Here are 7 crystals with the Heusler structure. The columns show density and lattice parameter a. These are calculated values. The method is PET-MAD-S 1.6+D3(BJ), and the program is UPET 0.3.1. The mean atomic mass comes straight from the chemical formula. It is not part of the calculations.

```
crystal  density (g/cm³)  mean atomic mass (u)  a (Å)
NaLi2Sb              3.5                 39.66  6.693
CsK2P                3.1                 60.52  8.032
Mg2AgSb              5.7                 69.56  6.886
Ca2AgSb              4.9                 77.45  7.471
CsK2Sb               3.6                 83.22  8.496
CsK2Bi               4.3                105.02  8.627
Ba2AgSb              5.9                126.07  8.262
```

CsK2Bi has the largest lattice parameter a in the table, at 8.627 Å. NaLi2Sb has the smallest, at 6.693 Å. Compare the mean atomic mass with the lattice parameter a. Crystals with a higher mean atomic mass mostly have a larger lattice parameter a too. This is a tendency, not a rule. Mg2AgSb and CsK2P break this trend. Mg2AgSb has the higher mean atomic mass of the two, 69.56 u against 60.52 u. Yet its lattice parameter a is smaller: 6.886 Å against 8.032 Å. 3 of the crystals contain potassium. Their mean lattice parameter a is 8.385 Å. For the others it is 7.328 Å.